# Calculated change in volume per atom, density of states near the Fermi level and distance to the site's neighbours of point defects in crystals that contain oxygen

Calculated change in volume per atom, density of states near the Fermi level and distance to the site's neighbours for 7 point defects in crystals that contain oxygen. Method: PBE. Code: VASP.

```
crystal	crystal structure	defect	change in volume (%)	DOS within 0.4 eV of the Fermi level (states/eV per atom)	mean distance to neighbours (Å)
LiOsO3	R-3c	Bi-doped, cell of 40 atoms	3.126	0.55	2.2266
TiO	P-62m	Zr-doped, cell of 36 atoms	1.647	0.20	2.1801
Sr2HfRuO6	I4/m	8.33% Cl	5.689	0.33	2.3904
InCoO3	P6_3/mmc	Zn-doped, cell of 30 atoms	1.468	0.56	2.0668
LiAg2AsO4	I-42m	Pb-doped, cell of 32 atoms	3.118	0.10	2.5445
HfV2MoO8	Cmmm	Nb-doped, cell of 24 atoms	2.682	0.38	2.0015
CaTa2PbO6	I-42m	8.33% N	-0.393	0.30	1.9979
```

Distance to the site's neighbours and change in volume per atom tend to rise together here. There are exceptions. One case that does not fit: Zr-doped TiO against Nb-doped HfV2MoO8. The distance to the site's neighbours of Zr-doped TiO is larger (2.1801 Å against 2.0015 Å). Its change in volume per atom is smaller (1.647 % against 2.682 %). Close in distance to the site's neighbours, not in change in volume per atom. Nb-doped HfV2MoO8: 2.0015 Å and 2.682 %. CaTa2PbO6 with 8.33% N: 1.9979 Å and −0.393 %. For change in volume per atom, Sr2HfRuO6 with 8.33% Cl is at the top with 5.689 % and CaTa2PbO6 with 8.33% N at the bottom with −0.393 %.